For 16 crystals of space group P3m1, the minimum direct gaps were calculated with PW91 in PySCF and collected in the table below. The crystal structures had been relaxed beforehand with PBEsol. The mean atomic mass listed for each crystal followed from its formula and was not computed.

<table>
<tr><th>crystal</th><th>minimum direct gap (eV)</th><th>mean atomic mass (u)</th></tr>
<tr><td>InAlSb2</td><td>0.44</td><td>96</td></tr>
<tr><td>Al2SbAs</td><td>0.34</td><td>63</td></tr>
<tr><td>CdZnS2</td><td>1.41</td><td>60</td></tr>
<tr><td>Al3SbAs2</td><td>0.74</td><td>59</td></tr>
<tr><td>AlGa3As2P2</td><td>0.86</td><td>56</td></tr>
<tr><td>YGaP2</td><td>1.14</td><td>55</td></tr>
<tr><td>AlGa3P4</td><td>1.43</td><td>45</td></tr>
<tr><td>SiSnC2</td><td>2.30</td><td>43</td></tr>
<tr><td>InAlN2</td><td>0.99</td><td>42</td></tr>
<tr><td>Si3PbC4</td><td>1.70</td><td>42</td></tr>
<tr><td>GaAlP2</td><td>1.62</td><td>40</td></tr>
<tr><td>Si5Ge</td><td>1.46</td><td>36</td></tr>
<tr><td>Al2GaN3</td><td>3.05</td><td>28</td></tr>
<tr><td>Si5SnC6</td><td>2.56</td><td>28</td></tr>
<tr><td>Si3GeC4</td><td>3.38</td><td>26</td></tr>
<tr><td>TiSi2C3</td><td>1.18</td><td>23</td></tr>
</table>

A higher mean atomic mass mostly went together with a smaller minimum direct gap. An exception was SiSnC2: its mean atomic mass of 43 u was higher than the 23 u of TiSi2C3, yet its minimum direct gap, 2.30 eV, was larger than that of TiSi2C3, 1.18 eV. Another exception was found for CdZnS2 and InAlN2. Although CdZnS2 had the higher mean atomic mass, at 60 u compared with 42 u for InAlN2, its minimum direct gap (1.41 eV) was larger than that of InAlN2 (0.99 eV).